### Films with (010) faces: surface energy, density of states near the Fermi level and work function

Collected here are 9 films with (010) faces together with their surface energy, density of states near the Fermi level and work function, as calculated in Quantum ESPRESSO with PBE.

```
crystal        crystal structure    film  surface energy (J/m²)  DOS within 0.2 eV of the Fermi level (states/eV per atom)  work function (eV)
MoAsP(010)                Cmc2_1  11.6 Å                    1.0                                                      0.349               4.746
ZrHfTiN3(010)               Imm2   9.0 Å                    1.4                                                      0.480               2.346
NbWO4(010)                  Cmmm  14.2 Å                    1.0                                                      0.487               4.926
NiSb2(010)                  Pnnm   9.6 Å                    0.7                                                      0.547               4.538
TiTaSi2(010)                Immm   9.1 Å                    1.4                                                      0.639               3.888
CrFeTe2(010)                Imm2  11.4 Å                    0.6                                                      0.702               4.519
NbWMo(010)                  Fmm2   6.8 Å                    2.9                                                      1.144               4.691
Ta3Nb(010)                  Cmmm   7.1 Å                    2.3                                                      1.345               4.745
BaSrMg2(010)                  Cm   6.1 Å                    0.5                                                      1.355               2.717
```

Among these crystals, ZrHfTiN3(010) has the smallest work function, 2.346 eV, and NbWO4(010) the largest, 4.926 eV. Sorting the crystals by density of states near the Fermi level leaves their work function without any recognisable pattern. Among the crystals, 3 contain niobium. Their work function averages 4.787 eV, while that of the others averages 3.792 eV.